Calculated band gaps of crystals that contain phosphorus

Calculated values of band gaps for 15 crystals that contain phosphorus follow. Method: PBE+D3(BJ). Program: SIESTA 5.4.2. Unlike the other columns, the mean atomic mass follows directly from the formula.

| crystal | band gap (eV) | mean atomic mass (u) |
|---|---|---|
| Al2PN (R3m) | 0.000 | 24.74 |
| Si3P4 (P6_3/m) | 0.000 | 29.74 |
| In4Sb2AsP (I-4) | 0.000 | 101.09 |
| GaInSbP (P3m1) | 0.000 | 84.32 |
| GaInAsP (R3m) | 0.000 | 72.61 |
| GaB2P3 (Cmc2_1) | 0.266 | 30.71 |
| GaBP2 (P-4m2) | 0.312 | 35.62 |
| GeP (C2/m) | 0.360 | 51.80 |
| Ga8SbP7 (Cm) | 0.387 | 56.02 |
| GaIn3P4 (R3m) | 0.524 | 67.26 |
| BaLiP (P-62m) | 0.718 | 58.41 |
| Al3SbAsP (Cm) | 0.721 | 51.43 |
| Al6SbAsP4 (Cm) | 1.105 | 40.21 |
| AlInP2 (P-4m2) | 1.627 | 50.94 |
| Al3InP4 (P-43m) | 1.735 | 39.96 |

Averaged over the 5 crystals that contain aluminium, the band gap is 1.038 eV. Averaged over the others, it is 0.257 eV. In this set, the band gap is no guide to the mean atomic mass.